**Density of states near the Fermi level and surface energy in films that contain hafnium**

Calculated with LDA in GPAW: density of states near the Fermi level and surface energy of 11 films that contain hafnium.

```
crystal         crystal structure    film  DOS within 0.2 eV of the Fermi level (states/eV per atom)  surface energy (J/m²)
ZrHfAs4(100)               Pmn2_1   3.6 Å                                                        0.2                    1.2
CaHfPt2(010)                 Amm2   6.8 Å                                                        0.7                    1.5
HfGe2(001)                   Cmcm   3.7 Å                                                        0.8                    1.6
HfTiSi3Ge(100)                 C2   8.6 Å                                                        0.5                    1.9
ZrHfC2(110)                P4/mmm   9.2 Å                                                        0.2                    2.1
Hf2Cu(110)                 I4/mmm  11.0 Å                                                        0.9                    2.2
Hf2Ti7(010)                  Amm2  13.6 Å                                                        1.4                    2.3
HfSi(100)                    Pnma  13.6 Å                                                        0.5                    2.8
ZrHfN2(11-20)               P-6m2   4.7 Å                                                        0.6                    3.0
Zr2HfN3(10-10)              P-3m1   8.3 Å                                                        0.5                    3.1
HfC(110)                rock salt   6.5 Å                                                        0.3                    4.0
```

Here the surface energy varies without a clear connection to the density of states near the Fermi level.